Computed mean nearest-neighbour distance and surface energy for films that contain nickel

The following table summarizes the mean nearest-neighbour distance and surface energy calculated for 16 films that contain nickel, where every calculation used MACE-MPA-0 in MACE.

| crystal | crystal structure | film | mean nearest-neighbour distance (Å) | surface energy (J/m²) |
|---|---|---|---|---|
| BaNi2As2(001) | C2/m | 4.0 Å | 2.4868 | 0.6 |
| TiNiGe2(100) | Pmn2_1 | 7.7 Å | 2.4664 | 1.2 |
| Al2Ni(001) | Immm | 4.0 Å | 2.6003 | 1.3 |
| AlNi(10-10) | R-3m | 6.3 Å | 2.4299 | 1.4 |
| AlCoNi(110) | half-Heusler | 5.8 Å | 2.3426 | 1.4 |
| FeNi2Pd2Pt(100) | C2 | 4.3 Å | 2.5191 | 1.4 |
| LaNiC2(010) | Amm2 | 9.1 Å | 1.8372 | 1.5 |
| ZrNiSi2(100) | Pmn2_1 | 3.8 Å | 2.4223 | 1.6 |
| Ni2Cu5(100) | C2/m | 7.9 Å | 2.4657 | 1.8 |
| Ni2Pd(10-10) | CdI2 type | 6.9 Å | 2.4519 | 1.8 |
| NiCuRu(110) | I4mm | 7.3 Å | 2.4893 | 2.0 |
| FeNi2Pt2(10-11) | R-3m | 9.1 Å | 2.4967 | 2.1 |
| Al5CoNi4(110) | P4/m | 9.1 Å | 2.4438 | 2.2 |
| Fe3Ni2Pt(100) | C2/m | 11.5 Å | 2.5039 | 2.3 |
| Fe3Ni2(001) | C2/m | 16.5 Å | 2.4618 | 2.4 |
| NiRu2(11-20) | P-3m1 | 3.9 Å | 2.4863 | 2.5 |

No systematic connection between the surface energy and the mean nearest-neighbour distance is apparent in these data.